## A table of computed density, Fermi velocity and volume per atom for crystals of two elements

Using rev-vdW-DF2 in VASP, we computed the density, Fermi velocity and volume per atom of 9 crystals of two elements. The table summarizes these results.

| crystal | structure | density (g/cm³) | mean Fermi velocity (×10⁵ m/s) | volume per atom (Å³) |
|---|---|---|---|---|
| Ru3Mo | Pmmm | 11.7 | 4.3 | 14.119 |
| ZnAu | CsCl type | 13.8 | 14.6 | 15.836 |
| Nb3Au | Cmmm | 11.1 | 4.5 | 17.758 |
| RuSe2 | CdI2 type | 7.4 | 2.7 | 19.435 |
| TaS2 | R-3m | 6.9 | 5.2 | 19.607 |
| YZn | CsCl type | 5.7 | 2.9 | 22.326 |
| HgCl | rock salt | 7.5 | 5.8 | 26.116 |
| YCl | zinc blende | 3.5 | 2.2 | 29.407 |
| BiI | zinc blende | 5.3 | 3.5 | 52.428 |

The Fermi velocity spans from 2.2 ×10⁵ m/s for YCl to 14.6 ×10⁵ m/s for ZnAu. We observe a positive trend between the density and the Fermi velocity. Exceptions may occur. The trend does not hold for Ru3Mo and TaS2. Ru3Mo has a density of 11.7 g/cm³, which is higher than the 6.9 g/cm³ of TaS2. Its Fermi velocity of 4.3 ×10⁵ m/s is still lower than the 5.2 ×10⁵ m/s of TaS2.